This table holds calculated band gaps for 9 crystals that contain gallium. The calculations used WC and were run in ABINIT 10.8.3. The geometries come from a prior relaxation carried out with PBEsol. The mean atomic mass column is derived from the formulas, not from the calculations. As a rule, WC gives band gaps smaller than those found by measurement.

| crystal | mean atomic mass (u) | band gap (eV) |
|---|---|---|
| ScGaO3 (C2/m) | 33 | 3.42 |
| ScGa2BiO6 (R3) | 49 | 2.98 |
| ScAlGaBiO6 (R3) | 45 | 2.93 |
| Sc2GaBiO6 (Cm) | 46 | 2.09 |
| Al2GaInN4 (P-42m) | 37 | 1.91 |
| AlGa3As2P2 (Cm) | 56 | 1.02 |
| Lu2AlGaS5O (Cm) | 62 | 0.91 |
| AlGa3SbAs2P (Pm) | 67 | 0.37 |
| NaLiGa2Te4 (P-42_1m) | 85 | 0.00 |

- The band gap is largest for ScGaO3 (3.42 eV) and smallest for NaLiGa2Te4 (0.00 eV).
- Where the mean atomic mass is higher, the band gap is mostly smaller.
- Against this trend, ScGa2BiO6 has a band gap of 2.98 eV, which is larger than the 1.91 eV of Al2GaInN4, although its mean atomic mass of 49 u is higher than the 37 u of Al2GaInN4.
- For the crystals that contain scandium, 4 in all, the mean band gap comes to 2.85 eV, against 0.84 eV for the remaining ones.